# Shear modulus, volume per atom and minimum optical phonon frequency of crystals that contain gallium

The following 11 crystals that contain gallium are listed with their shear modulus, volume per atom and minimum optical phonon frequency, as calculated in UPET with PET-OMat-S.

```
crystal,structure,shear modulus (GPa),volume per atom (Å³),min. optical phonon at Γ (cm⁻¹)
Ga3In2Sb5,R3m,21.4,32.7,26.1
AlGa2SbAs2,I-4m2,33.9,25.7,59.7
AlGa4As5,I-4,39.1,23.8,85.5
AlGa2AuP4,Pm,27.1,21.1,61.2
Al4GaP5,R3m,48.0,20.9,65.2
AlGa2P2N,P3m1,50.1,17.6,73.3
NbGa2Ru,I-4m2,30.5,15.5,98.3
GaCu2Ag3Pd2,Pmmm,35.5,15.3,71.5
MnGa2Fe,P4/mmm,48.1,13.1,117.9
GaCu6Pt,P4/mmm,43.3,12.7,96.7
Cr3GaB4,Pmmm,110.1,8.8,129.0
```

The largest volume per atom belongs to Ga3In2Sb5, at 32.7 Å³. The smallest belongs to Cr3GaB4, at 8.8 Å³. As a tendency, minimum optical phonon frequency is lower in crystals whose volume per atom is larger. One exception: AlGa4As5, with volume per atom 23.8 Å³, has a minimum optical phonon frequency of 85.5 cm⁻¹, while Al4GaP5, with volume per atom 20.9 Å³, has 65.2 cm⁻¹. So AlGa4As5 has the larger volume per atom but its minimum optical phonon frequency is higher.